# Crystals of space group Imm2: density and mean nearest-neighbour distance

Calculated values of density and mean nearest-neighbour distance for 18 crystals of space group Imm2 follow. Method: PBEsol, program: GPAW. The column of mean atomic mass was taken from the formulas, not computed.

| crystal | mean atomic mass (u) | density (g/cm³) | mean nearest-neighbour distance (Å) |
|---|---|---|---|
| Ba2Sr2BiSb | 130 | 5.41 | 3.46 |
| Cd3Te2Se | 112 | 5.84 | 2.69 |
| ScNbFe2Mo2 | 74 | 8.21 | 2.61 |
| ZnCdCu2Ag2 | 87 | 9.09 | 2.61 |
| AlCuAg | 66 | 7.74 | 2.60 |
| PtGe2Te2Se | 112 | 7.77 | 2.56 |
| Al2GaIn2As5 | 73 | 4.86 | 2.49 |
| AlGa3InAs5 | 73 | 5.03 | 2.48 |
| ZnCd4Se3S2 | 82 | 5.35 | 2.48 |
| Lu4Cu4Se7S | 96 | 6.48 | 2.44 |
| SiGe9 | 68 | 5.00 | 2.44 |
| NbSbCS | 65 | 6.48 | 2.34 |
| CoNiIrSi6 | 53 | 6.49 | 2.33 |
| Hf3TaWC5 | 96 | 13.87 | 2.24 |
| TaNbN2 | 75 | 11.79 | 2.21 |
| YScAlN3 | 34 | 4.92 | 2.15 |
| Si7C3 | 23 | 2.87 | 2.00 |
| LaLuAl2O6 | 46 | 7.35 | 1.98 |

Ba2Sr2BiSb has the largest mean nearest-neighbour distance in the table, 3.46 Å, and LaLuAl2O6 the smallest, 1.98 Å. Where the mean atomic mass is higher, the mean nearest-neighbour distance is usually larger too. Compare Hf3TaWC5 with AlCuAg: mean atomic mass 96 u and 66 u, mean nearest-neighbour distance 2.24 Å and 2.60 Å. Here the higher mean atomic mass comes with the smaller mean nearest-neighbour distance. Another case is Lu4Cu4Se7S against ScNbFe2Mo2. The mean atomic mass is 96 u for Lu4Cu4Se7S and 74 u for ScNbFe2Mo2, so Lu4Cu4Se7S has the higher mean atomic mass. Its mean nearest-neighbour distance, however, is smaller, at 2.44 Å compared with 2.61 Å for ScNbFe2Mo2.